I calculated the minimum direct gaps for 19 crystals that contain silicon with PBEsol, using CP2K, and list the results below. The geometries come from a prior relaxation with r2SCAN. Unlike the other columns, the mean atomic mass is fixed by the formula.

| crystal | structure | minimum direct gap (eV) | mean atomic mass (u) |
|---|---|---|---|
| CdCu2SiTe3Se | Cm | 0.2 | 91.2 |
| Si2Ge3Sn | Cc | 0.4 | 65.5 |
| SiGe | P-3m1 | 0.6 | 50.4 |
| SiGe | Cm | 0.3 | 50.4 |
| Si3Sn3N8 | P-6 | 1.7 | 39.5 |
| CdSi2SnO6 | C2/c | 3.0 | 38.3 |
| ZrHfSi2O8 | Amm2 | 3.0 | 37.8 |
| HfSi2GeO8 | Immm | 2.5 | 36.3 |
| SnSiO4 | I4_1md | 2.3 | 35.1 |
| Zr3Si3N8 | P-6 | 2.0 | 33.6 |
| ZrSiO4 | R-3m | 1.5 | 30.6 |
| SiGeO4 | P321 | 3.9 | 27.5 |
| ZrSi3O8 | P3m1 | 4.6 | 25.3 |
| ZrSi3O8 | Immm | 3.1 | 25.3 |
| Si3GeO8 | Pmmm | 3.8 | 23.7 |
| Sc2Si2O7 | Fd-3m | 3.8 | 23.5 |
| TiSi2O6 | C222 | 4.2 | 22.2 |
| Al2SiO5 | Cmcm | 5.7 | 20.3 |
| SiO2 | P3_221 | 6.7 | 20.0 |

I find the largest value of minimum direct gap for SiO2, 6.7 eV, and the smallest for CdCu2SiTe3Se, 0.2 eV. I see a general tendency for the minimum direct gap to decrease as the mean atomic mass increases.

CdSi2SnO6 goes against this. Its mean atomic mass is higher than that of ZrSiO4 (38.3 u against 30.6 u), yet its minimum direct gap is larger (3.0 eV against 1.5 eV). Another case I noted: the mean atomic mass of ZrHfSi2O8 is higher than that of Zr3Si3N8 (37.8 u and 33.6 u), while its minimum direct gap, at 3.0 eV, is larger than the 2.0 eV I obtained for Zr3Si3N8. Averaged over the 13 crystals that contain oxygen, the minimum direct gap is 3.7 eV. For the rest it is 0.9 eV.